PBEsol+SOC calculations in VASP gave the density and volume per atom listed here for 6 crystals that contain zirconium. The mean atomic mass is not a calculated result but follows from the formula.

| crystal | density (g/cm³) | volume per atom (Å³) | mean atomic mass (u) |
|---|---|---|---|
| BaSrZr2O6 (P4/mmm) | 5.81 | 14.4 | 50.34 |
| ZrC (rock salt) | 6.73 | 12.7 | 51.62 |
| ZrN (rock salt) | 7.40 | 11.8 | 52.62 |
| ZrTaC2 (P4/mmm) | 10.46 | 11.7 | 74.05 |
| ZrHfN2 (P4/mmm) | 10.69 | 11.6 | 74.43 |
| ZrSe (WC type) | 7.26 | 19.5 | 85.10 |

Broadly, density and volume per atom run opposite, so a higher density usually means a smaller volume per atom. Compare ZrSe and BaSrZr2O6: the density is 7.26 g/cm³ against 5.81 g/cm³, so higher for ZrSe, but the volume per atom of ZrSe, 19.5 Å³, is larger than the 14.4 Å³ of BaSrZr2O6. ZrSe is denser than BaSrZr2O6 despite its larger volume per atom, because its atoms are heavier on average (85.10 u against 50.34 u). ZrN and ZrSe almost match in density (7.40 g/cm³ against 7.26 g/cm³). Their volumes per atom, 11.8 Å³ and 19.5 Å³, do not. The volume per atom is largest for ZrSe, at 19.5 Å³, and smallest for ZrHfN2, at 11.6 Å³.